For 12 crystals of space group I-4m2, the minimum optical phonon frequency, density, maximum zone-centre phonon frequency without LO shift and volume per atom were calculated with MACE-MPA-0. The calculations were run in MACE, and the results are collected in the table below.

```
crystal,min. optical phonon at Γ (cm⁻¹),density (g/cm³),"max. phonon at Γ, no LO shift (cm⁻¹)",volume per atom (Å³)
Al2InP3,91,3.22,427.1,22.53
MgNiPCl,-92,3.38,418.1,18.33
Al3Ga4As6P,48,4.32,392.5,23.10
YNbO4,-166,4.43,634.9,15.35
ZnCd2Se2S,46,4.99,253.0,26.65
K2TiPbO4,-453,5.11,616.1,16.14
HfTiSiGeO8,70,5.77,984.3,10.91
ScTaO4,93,5.94,643.4,13.51
MgGaCu2,113,6.37,278.8,14.42
ScAlIn2N4,-214,6.40,506.1,11.59
YScIn2N4,122,6.64,492.6,13.11
Cu2AgPt,117,12.35,192.0,14.46
```

The density and the volume per atom tend to move in opposite directions. The tendency does not hold for Cu2AgPt and HfTiSiGeO8: Cu2AgPt has the higher density, 12.35 g/cm³ against 5.77 g/cm³, but a larger volume per atom, 14.46 Å³ against 10.91 Å³. Of the two, Cu2AgPt is the denser, although its volume per atom is larger. The reason is that its atoms are heavier on average, at 108 u against 38 u for HfTiSiGeO8. Density is the mean atomic mass divided by the volume per atom. The higher mean mass therefore outweighs the larger volume. Among the 3 entries that contain phosphorus, the mean density is 3.64 g/cm³. Among the other entries, it is 6.44 g/cm³.

Negative entries in the phonon table are to be read as imaginary frequencies. An imaginary frequency means that the structure cannot remain stable in this form.